## Calculated minimum direct gaps of crystals that contain hafnium

The following table gives the minimum direct gaps of 12 crystals that contain hafnium, as calculated in Quantum ESPRESSO with WC. Before these calculations, the structures were relaxed with r2SCAN. Unlike the other columns, the mean atomic mass comes from the formula alone, not from the calculations.

| crystal | structure | mean atomic mass (u) | minimum direct gap (eV) |
|---|---|---|---|
| NaLiSc2Hf4O12 | Pm | 51 | 4.10 |
| HfSnPb2O6 | P4mm | 81 | 2.52 |
| SrHfO3 | cubic perovskite | 63 | 4.00 |
| BaHfAl2O6 | P4/mmm | 47 | 2.51 |
| NaLiLa2Hf4O12 | P1 | 61 | 3.88 |
| Ba3HfTi2O9 | Amm2 | 55 | 2.91 |
| Zr2HfTiO8 | I-42m | 45 | 3.60 |
| ZrHfGe2O8 | P2 | 45 | 3.62 |
| BaHfAl2O6 | I-42m | 47 | 3.46 |
| Zr3HfO8 | P-4m2 | 48 | 4.12 |
| BaSrHf2O6 | P4/mmm | 68 | 3.87 |
| HfTiO4 | Pmmm | 48 | 1.95 |

There is no clear connection between the mean atomic mass and the minimum direct gap of these crystals.